### Crystals that contain oxygen: refractive index and formation energy from calculation

For 9 crystals that contain oxygen, the refractive index and formation energy were calculated with PBEsol in VASP 6.6.1, and the table gathers the results.

```
crystal,structure,long-wavelength refractive index,formation energy (eV/atom)
NaLi3O2,Pn-3m,1.7,-1.60
BAsO4,I-4,1.8,-1.76
KIO3,P2_1/m,1.8,-1.07
Mg2As2O7,C2/m,1.8,-1.93
HfSi2GeO8,C222,1.9,-2.60
Ga2O3,C2/m,2.0,-1.97
BaSrHf2O6,P4/mmm,2.1,-3.48
KCaZrTaO6,F-43m,2.2,-3.03
NaNbO3,R3m,2.3,-2.59
```

No other crystal in the table reaches the formation energy of KIO3, -1.07 eV/atom, and none falls below that of BaSrHf2O6, -3.48 eV/atom. A higher formation energy generally goes with a lower refractive index here, although individual crystals may not follow it.

NaNbO3 and BaSrHf2O6 do not fit the pattern. The formation energy of NaNbO3, -2.59 eV/atom, is higher than that of BaSrHf2O6, -3.48 eV/atom, but its refractive index is higher: 2.3 versus 2.1. Similar formation energies, -2.60 eV/atom for HfSi2GeO8 and -2.59 eV/atom for NaNbO3, go here with clearly different refractive indices, 1.9 and 2.3.

Whether every crystal here can actually be made is a question these calculations cannot answer, and some are known only on paper.